The net spin moment per atom, density of states near the Fermi level and degree of spin polarisation near the Fermi level of 8 crystals of two elements are listed in the table below. All values were calculated with r2SCAN in VASP 6.6.1. The geometries used here had been obtained beforehand by relaxation with PBEsol.

| crystal | structure | net moment per atom (μB) | DOS within 0.2 eV of the Fermi level (states/eV per atom) | degree of spin polarisation (%) |
|---|---|---|---|---|
| MnAu4 | I4/m | 0.9 | 0.28 | 5.3 |
| CoIr2 | CdI2 type | 0.6 | 0.94 | 21.6 |
| ZnCo | P6/mmm | 0.7 | 0.48 | 37.7 |
| Fe3Ni | P4/mmm | 2.3 | 0.61 | 56.3 |
| NiPt | P4/mmm | 0.6 | 1.00 | 61.5 |
| Ni3Cu | Cmmm | 0.4 | 0.98 | 68.1 |
| CePt | Cmcm | 0.4 | 2.57 | 68.3 |
| Fe3Pd | P-6m2 | 2.2 | 0.90 | 71.2 |

The highest density of states near the Fermi level in the table is found for CePt (2.57 states/eV per atom), and the lowest density of states near the Fermi level for MnAu4 (0.28 states/eV per atom). An inverse relation between density of states near the Fermi level and net spin moment per atom is seen: the crystals with a higher density of states near the Fermi level mostly show a smaller net spin moment per atom. The tendency does not hold for Fe3Ni and MnAu4. With a density of states near the Fermi level of 0.61 states/eV per atom, Fe3Ni exceeds MnAu4 (0.28 states/eV per atom), but its net spin moment per atom, 2.3 μB, is larger than that of MnAu4, 0.9 μB.